Table of elastic constant C44 and longitudinal speed of sound for crystals that contain mercury

The table lists the elastic constant C44 and longitudinal speed of sound of 10 crystals that contain mercury, calculated with PET-OMAD-S in UPET.

```
crystal,C44 (GPa),longitudinal speed of sound (km/s)
HgBiAs (R3m),10.7,2.0
HgTe (P3_121),16.4,2.3
HgTe (zinc blende),15.1,2.5
ZnHg2Te3 (I-4m2),21.8,2.9
HgZnTe2 (P6_3mc),13.9,3.0
Hg5SeS4 (I-4m2),21.2,3.1
ZrHg3 (Cu3Au type),40.9,3.2
CuAgHgPbS4 (I-4),24.1,3.6
Mg3Hg (Cu3Au type),23.3,3.6
BeHgS2 (P-4m2),40.4,4.4
```

Crystals with a higher longitudinal speed of sound tend to have a higher elastic constant C44 as well. Against this tendency, the elastic constant C44 of HgZnTe2 (13.9 GPa) is lower than that of HgTe (P3_121) (16.4 GPa), even though the longitudinal speed of sound of HgZnTe2 (3.0 km/s) is higher than that of HgTe (P3_121) (2.3 km/s). Of the crystals listed, 3 contain sulfur. Their mean longitudinal speed of sound is 3.7 km/s, against 2.8 km/s for the remaining entries.